**Crystals that contain zirconium: formation energy and band gap**

For 9 crystals that contain zirconium, the formation energy and band gap were calculated with r2SCAN+rVV10. The calculations were done in the unnamed plane-wave code. The table shows the results.

| crystal | structure | formation energy (eV/atom) | band gap (eV) |
|---|---|---|---|
| Sr3Zr2O7 | I4/mmm | -3.52 | 3.79 |
| ZrTiZn2O6 | R3 | -2.77 | 3.54 |
| Ca2ZrTiO6 | I4/m | -3.53 | 3.37 |
| ZrTiPb2O6 | I4/m | -2.67 | 2.44 |
| ZrTiCo2Sb2 | P-4m2 | -0.72 | 1.12 |
| ZrTiS4 | P2_12_12 | -1.62 | 0.66 |
| ZrWTe2S2 | P-6m2 | -0.72 | 0.00 |
| ZrWGe2 | P-6m2 | 0.01 | 0.00 |
| ZrRuSi2Ge2 | C2 | -0.25 | 0.00 |

In most cases, a higher formation energy goes with a smaller band gap. The trend does not hold for Sr3Zr2O7 and Ca2ZrTiO6. Sr3Zr2O7 has a formation energy of -3.52 eV/atom, while Ca2ZrTiO6 has -3.53 eV/atom. However, Sr3Zr2O7 has a band gap of 3.79 eV, which is larger than the 3.37 eV of Ca2ZrTiO6. Of the crystals in the table, 4 contain oxygen. Their mean band gap is 3.29 eV. The mean band gap of all others is 0.36 eV.